C-axis product of resistivity and mean free path, density, volume per atom and basal-plane Drude plasma energy across crystals of space group R-3m that contain phosphorus

Below are 8 crystals of space group R-3m that contain phosphorus. For each one, the table gives c-axis product of resistivity and mean free path, density, volume per atom and basal-plane Drude plasma energy. The values come from r2SCAN calculations in the unnamed code.

```
crystal  c-axis product of resistivity and mean free path (×10⁻¹⁶ Ω m²)  density (g/cm³)  volume per atom (Å³)  basal-plane Drude plasma energy (eV)
Mg2Ni3P                                                            6.01              5.6                12.604                                  3.64
AlInP2                                                            10.74              4.6                18.390                                  4.75
Al2AsP                                                            19.56              3.9                17.107                                  5.16
Al2PN                                                             24.86              3.5                11.830                                  5.76
In2SbP                                                            14.30              6.5                24.371                                  6.42
GaInP2                                                             9.57              5.5                18.712                                  6.67
Al2SbP                                                            16.24              4.4                19.554                                  6.72
Ga2SbP                                                            10.39              6.0                20.082                                  7.80
```

The c-axis product of resistivity and mean free path ranges from 6.01 ×10⁻¹⁶ Ω m² for Mg2Ni3P to 24.86 ×10⁻¹⁶ Ω m² for Al2PN. There is a tendency here. A higher density mostly means a smaller c-axis product of resistivity and mean free path.

The tendency does not hold for In2SbP and GaInP2. The density is 6.5 g/cm³ for In2SbP and 5.5 g/cm³ for GaInP2. The c-axis product of resistivity and mean free path is 14.30 ×10⁻¹⁶ Ω m² for In2SbP and 9.57 ×10⁻¹⁶ Ω m² for GaInP2, so larger for In2SbP. Group the crystals. 4 of them contain aluminium, with a mean c-axis product of resistivity and mean free path of 17.85 ×10⁻¹⁶ Ω m². The others give a mean of 10.07 ×10⁻¹⁶ Ω m². Now a series with one element going down a group: Al2SbP 16.24 ×10⁻¹⁶ Ω m², Ga2SbP 10.39 ×10⁻¹⁶ Ω m², In2SbP 14.30 ×10⁻¹⁶ Ω m². The c-axis product of resistivity and mean free path does not change in one direction.